## Calculated substitution energy and density of states near the Fermi level of point defects in crystals that contain titanium

For 10 point defects in crystals that contain titanium we calculated the substitution energy and density of states near the Fermi level with PBEsol, running VASP 6.6.1, and the results are summarised below.

\begin{tabular}{lrrrr}
\hline
crystal & crystal structure & defect & substitution energy (eV) & DOS within 0.4 eV of the Fermi level (states/eV per atom) \\
\hline
TiTaAl2 & Pmmm & Nb-doped, cell of 32 atoms & -0.2 & 0.65 \\
Ti8Si7Ge & Pmmm & As-doped, cell of 32 atoms & 0.2 & 0.59 \\
Ti8N5 & P-4m2 & O-doped, cell of 26 atoms & -1.5 & 0.58 \\
TiAlCo2 & Heusler & Ir-doped, cell of 32 atoms & -0.6 & 0.57 \\
ZrTiTe2N & – & Hf-doped, sheet, cell of 35 atoms & 0.1 & 0.45 \\
ZrTiAs2 & P-6m2 & Si-doped, cell of 32 atoms & 1.2 & 0.43 \\
Ti4MoN5 & C2/m & C-doped, cell of 30 atoms & 1.4 & 0.40 \\
HfTiN2 & Pmmn & Sn-doped, cell of 32 atoms & 6.4 & 0.34 \\
Hf3TiN4 & Pmmm & Nb-doped, cell of 32 atoms & 1.3 & 0.33 \\
TiPt6Si2 & P-6 & As-doped, cell of 27 atoms & 1.4 & 0.28 \\
\hline
\end{tabular}

- At the top end, Nb-doped TiTaAl2 reaches a density of states near the Fermi level of 0.65 states/eV per atom, and at the bottom end As-doped TiPt6Si2 has 0.28 states/eV per atom.
- The substitution energy generally runs against the density of states near the Fermi level: where one is higher, the other is usually lower.
- The tendency does not hold for Nb-doped TiTaAl2 against O-doped Ti8N5: the density of states near the Fermi level is higher for Nb-doped TiTaAl2 (0.65 states/eV per atom against 0.58 states/eV per atom), whereas its substitution energy is higher (-0.2 eV against -1.5 eV).
- A second case of this kind involves As-doped Ti8Si7Ge and Ir-doped TiAlCo2: with a density of states near the Fermi level of 0.59 states/eV per atom against 0.57 states/eV per atom, As-doped Ti8Si7Ge has the higher density of states near the Fermi level of the two, but a substitution energy of 0.2 eV, which is higher than the -0.6 eV found for Ir-doped TiAlCo2.

All defects are neutral, with energies given for atoms exchanged with the pure elements.